# Crystals of two elements: formation energy, density of states near the Fermi level, maximum zone-centre phonon frequency without LO shift and minimum optical phonon frequency

Below are the formation energy, density of states near the Fermi level, maximum zone-centre phonon frequency without LO shift and minimum optical phonon frequency for 8 crystals of two elements, calculated with PBE as implemented in CP2K.

| crystal | formation energy (eV/atom) | DOS within 0.2 eV of the Fermi level (states/eV per atom) | max. phonon at Γ, no LO shift (cm⁻¹) | min. optical phonon at Γ (cm⁻¹) |
|---|---|---|---|---|
| TlCd3 (R-3m) | 0.0439 | 0.35 | 112.5 | 18.8 |
| TaIr3 (Cu3Au type) | −0.6913 | 0.37 | 169.9 | 120.5 |
| Ga3W (I4/mmm) | 0.1983 | 0.74 | 199.3 | 34.4 |
| Ge3Pb (C2/m) | 0.1683 | 0.15 | 245.7 | 27.8 |
| NbMo3 (Cmmm) | −0.0596 | 0.51 | 253.1 | 105.8 |
| PtRu5 (P-6m2) | 0.0059 | 0.95 | 258.4 | 70.2 |
| TiSi2 (Immm) | −0.3644 | 0.47 | 303.4 | 200.8 |
| AlMo3 (Pm-3n) | −0.2277 | 0.46 | 342.5 | 155.3 |

Of all the entries, Ga3W shows the highest formation energy (0.1983 eV/atom) and TaIr3 the lowest (−0.6913 eV/atom). There is a general tendency for the formation energy to be lower where the minimum optical phonon frequency is higher, with some exceptions. This does not hold for Ga3W and TlCd3: the minimum optical phonon frequency of Ga3W is higher (34.4 cm⁻¹ compared with 18.8 cm⁻¹), but its formation energy is higher, 0.1983 eV/atom against 0.0439 eV/atom.